Mean nearest-neighbour distance, bulk modulus and elastic constant C44 for crystals that contain sodium

Calculated values of mean nearest-neighbour distance, bulk modulus and elastic constant C44 are given below for 9 crystals that contain sodium. All calculations used PBEsol and were run in GPAW.

| crystal | structure | mean nearest-neighbour distance (Å) | bulk modulus (GPa) | C44 (GPa) |
|---|---|---|---|---|
| Rb2NaInF6 | Fm-3m | 2.2947 | 41.94 | 19.30 |
| Cs2NaInF6 | Fm-3m | 2.3266 | 38.92 | 20.55 |
| Na3AsS4 | P-42_1c | 2.4390 | 24.97 | 3.88 |
| Na2Ag2TeSe | P4mm | 2.8816 | 36.93 | 13.81 |
| NaSn2AsBr2 | P-6m2 | 2.9329 | 32.86 | 14.08 |
| Cs2NaLaCl6 | Fm-3m | 2.9449 | 19.63 | 6.70 |
| NaLi3 | Fm-3m | 3.1657 | 11.72 | 9.11 |
| CsNa2As | Heusler | 3.3213 | 21.04 | 1.53 |
| KNa2Bi | Heusler | 3.3920 | 18.07 | 16.06 |

At the top of the range for mean nearest-neighbour distance is KNa2Bi, with 3.3920 Å. At the bottom is Rb2NaInF6, with 2.2947 Å. Crystals whose mean nearest-neighbour distance is larger mostly show a lower bulk modulus. This does not hold for every pair. Na2Ag2TeSe has the larger mean nearest-neighbour distance (2.8816 Å against 2.4390 Å for Na3AsS4), yet its bulk modulus is higher: 36.93 GPa against 24.97 GPa. NaSn2AsBr2 and Cs2NaLaCl6 are almost level on mean nearest-neighbour distance, at 2.9329 Å and 2.9449 Å, yet the bulk modulus is 32.86 GPa for the one and 19.63 GPa for the other.